We calculated band gap and effective electron mass for 12 crystals that contain strontium with AM05, using SIESTA 5.4.2. The table gives the results. The calculations use structures relaxed with r2SCAN.

| crystal | band gap (eV) | electron mass (mₑ) |
|---|---|---|
| Ba3SrTa2O9 (P6_3/mmc) | 3.81 | 1.30 |
| Cs2SrV4O12 (P4/mmm) | 2.61 | 2.29 |
| Sr3SeS2 (P-3m1) | 2.41 | 0.38 |
| SrSc2TiO6 (R32) | 2.27 | 1.08 |
| SrTa2Bi2O9 (I4/mmm) | 2.03 | 0.44 |
| SrTiGa2O6 (R32) | 1.94 | 1.14 |
| Ba2SrTi3O9 (Cmmm) | 1.72 | 0.55 |
| Sr2TaInO6 (P4/mmm) | 0.83 | 0.43 |
| SrTiBi2O6 (R32) | 0.82 | 0.85 |
| Sr2Mg3CdBi2Sb2 (Cm) | 0.61 | 0.07 |
| Sr2NbAlO6 (P4/mmm) | 0.40 | 0.39 |
| Sr2InPO6 (P4/mmm) | 0.37 | 0.26 |

Where the band gap is larger, the effective electron mass is mostly larger as well. Against this tendency, Sr3SeS2 has a larger band gap than SrTiBi2O6 (2.41 eV against 0.82 eV) and still a smaller effective electron mass (0.38 mₑ against 0.85 mₑ). The effective electron mass ranges from 0.07 mₑ for Sr2Mg3CdBi2Sb2 to 2.29 mₑ for Cs2SrV4O12.